Calculated maximum shift of a host atom, outward shift of the neighbours and defect formation energy of tantalum vacancies

Each row gives the calculated maximum shift of a host atom, outward shift of the neighbours and defect formation energy of one of 12 tantalum vacancies (SevenNet-l3i5, SevenNet).

| crystal | crystal structure | defect | max. shift of a host atom (Å) | mean outward shift of neighbours (Å) | defect formation energy (eV) |
|---|---|---|---|---|---|
| BaSrTa2O6 | P4/mmm | Ta vacancy, cell of 29 atoms | 0.40 | 0.160 | 0.1 |
| TaAl | P4/mmm | Ta vacancy, cell of 31 atoms | 0.06 | -0.033 | 1.8 |
| TaW2 | Fmmm | Ta vacancy, −1.2% biaxial strain in the (001) plane, cell of 35 atoms | 0.10 | -0.029 | 3.2 |
| TaWSe4 | – | Ta vacancy, sheet, cell of 35 atoms | 0.15 | -0.024 | 3.3 |
| TaNbC2 | R-3m | Ta vacancy, cell of 27 atoms | 0.09 | 0.083 | 4.1 |
| TaSi3C4 | P3m1 | Ta vacancy, cell of 31 atoms | 0.11 | 0.063 | 4.3 |
| TiTaC2 | Pmm2 | Ta vacancy, cell of 31 atoms | 0.17 | 0.154 | 4.4 |
| ZrTa2C3 | P-3m1 | Ta vacancy, cell of 23 atoms | 0.11 | 0.078 | 5.1 |
| Hf2TaC3 | I4/mmm | Ta vacancy, cell of 29 atoms | 0.16 | 0.144 | 5.8 |
| LuScTa2O8 | C2 | Ta vacancy (site 1 of 2), cell of 23 atoms | 0.41 | 0.369 | 16.2 |
| Li2TaNbO6 | R3 | Ta vacancy, cell of 39 atoms | 0.60 | 0.256 | 17.2 |
| LuTaO4 | P2/c | Ta vacancy, cell of 23 atoms | 0.52 | 0.305 | 17.4 |

Crystals with a larger outward shift of the neighbours mostly have a higher defect formation energy as well. The Ta vacancy in BaSrTa2O6 goes against this: its outward shift of the neighbours is larger than that of the Ta vacancy in TaSi3C4 (0.160 Å against 0.063 Å), yet its defect formation energy is lower (0.1 eV against 4.3 eV). The 4 crystals that contain oxygen have a mean defect formation energy of 12.7 eV, the others one of 4.0 eV. Neutral defects only, and atoms are exchanged with the pure elements.